The table lists the band gap, shear modulus, elastic constant C44 and density of 7 crystals that contain sodium, as calculated with PBE in VASP 6.6.1.

\begin{tabular}{lrrrr}
\hline
crystal & band gap (eV) & shear modulus (GPa) & C44 (GPa) & density (g/cm³) \\
\hline
Na2LiSn (P6\_3/mmc) & 0.00 & 7 & 9.4 & 2.6 \\
NaCuF2 (P4/mmm) & 0.00 & 13 & 20.3 & 4.2 \\
Na6IBrO2 (P4/mmm) & 1.90 & 21 & 20.9 & 3.1 \\
Cs2NaCrF6 (Fm-3m) & 2.23 & 17 & 23.4 & 4.4 \\
BaNaGaF6 (P312) & 5.98 & 21 & 29.4 & 3.8 \\
BaNa2MgN2O8 (P-3) & 4.39 & 39 & 41.2 & 3.7 \\
NaSbO3 (cubic perovskite) & 0.00 & 104 & 80.5 & 5.1 \\
\hline
\end{tabular}

Of all crystals in the table, Na2LiSn has the lowest shear modulus (7 GPa) and NaSbO3 the highest (104 GPa). A tendency can be seen for the shear modulus to be higher in crystals whose elastic constant C44 is higher.

Cs2NaCrF6 and Na6IBrO2 go against this. Although the elastic constant C44 of Cs2NaCrF6 (23.4 GPa) is higher than that of Na6IBrO2 (20.9 GPa), a lower shear modulus is obtained for Cs2NaCrF6: 17 GPa against 21 GPa. Averaged over the 3 crystals that contain oxygen, the shear modulus is 55 GPa. For the remaining crystals, the average is 14 GPa.

Band gaps calculated with PBE are usually smaller than measured ones.